Results: electronic permittivity, Debye temperature, longitudinal speed of sound and static permittivity of crystals of two elements

The table below lists the electronic permittivity, Debye temperature, longitudinal speed of sound and static permittivity of 13 crystals of two elements, as calculated with PBEsol in VASP 6.6.1.

```
crystal,structure,electronic relative permittivity,elastic Debye temperature (K),longitudinal speed of sound (km/s),static relative permittivity
Nb2O5,C2/m,4.3,326,5.08,29
MgH2,Pnma,5.9,711,7.84,22
AlN,P6_3/mmc,4.7,923,10.44,19
GeO2,P4_2/mnm,4.4,730,8.15,14
Si9Ge,I-4,13.7,578,8.05,14
Al2O3,R3m,3.3,876,10.03,13
GeO2,I4_1/amd,4.0,610,7.40,12
Al2O3,R-3c,3.3,1008,10.67,10
CsH,rock salt,3.3,152,2.37,10
SrCl2,Pnnm,2.7,166,2.74,7
NaI,rock salt,3.5,162,2.79,7
BeO,wurtzite,3.1,1237,11.84,7
AlF3,R-3c,2.0,645,6.26,5
```

The lowest electronic permittivity was calculated for AlF3, 2.0, whereas Si9Ge reaches the highest electronic permittivity in the set, 13.7. When the crystals are compared in pairs, the one with the higher static permittivity usually also has the higher electronic permittivity. This does not hold for Nb2O5 compared with Si9Ge. With a higher static permittivity, 29 versus 14, Nb2O5 nonetheless has a lower electronic permittivity, 4.3 versus 13.7. Al2O3 (R3m) and NaI likewise depart from the tendency. The static permittivity of Al2O3 (R3m) is higher (13 versus 7), but its electronic permittivity of 3.3 is lower than the 3.5 obtained for NaI. Averaged over the 3 crystals that contain germanium, the electronic permittivity is 7.4. For the remaining crystals the mean is 3.6.